Calculated c-axis product of resistivity and mean free path and basal-plane phonon-limited resistivity at 300 K of crystals of space group R-3m that contain germanium

Below, 6 crystals of space group R-3m that contain germanium are listed together with their c-axis product of resistivity and mean free path and basal-plane phonon-limited resistivity at 300 K. All values were computed in the unnamed plane-wave code with PBEsol.

```
crystal  c-axis product of resistivity and mean free path (×10⁻¹⁶ Ω m²)  basal-plane phonon-limited resistivity at 300 K (μΩ cm)
Sc2GeTe                                                          41.969                                                    19.13
Sc2GeSe                                                          40.874                                                    22.02
Sc2GeS                                                           40.621                                                    30.67
CaGe2                                                            40.533                                                    55.29
TiTaGe2                                                          14.870                                                    47.81
ZrTaGe2                                                          14.314                                                    46.00
```

The basal-plane phonon-limited resistivity at 300 K ranges from 19.13 μΩ cm for Sc2GeTe to 55.29 μΩ cm for CaGe2. A higher basal-plane phonon-limited resistivity at 300 K is, for most entries, accompanied by a smaller c-axis product of resistivity and mean free path. This does not apply to every pair. CaGe2 has a higher basal-plane phonon-limited resistivity at 300 K than ZrTaGe2 (55.29 μΩ cm and 46.00 μΩ cm) and nevertheless a larger c-axis product of resistivity and mean free path (40.533 ×10⁻¹⁶ Ω m² and 14.314 ×10⁻¹⁶ Ω m²). Among the entries, 3 crystals contain scandium. Their mean basal-plane phonon-limited resistivity at 300 K is 23.94 μΩ cm, against 49.70 μΩ cm for the rest of the table.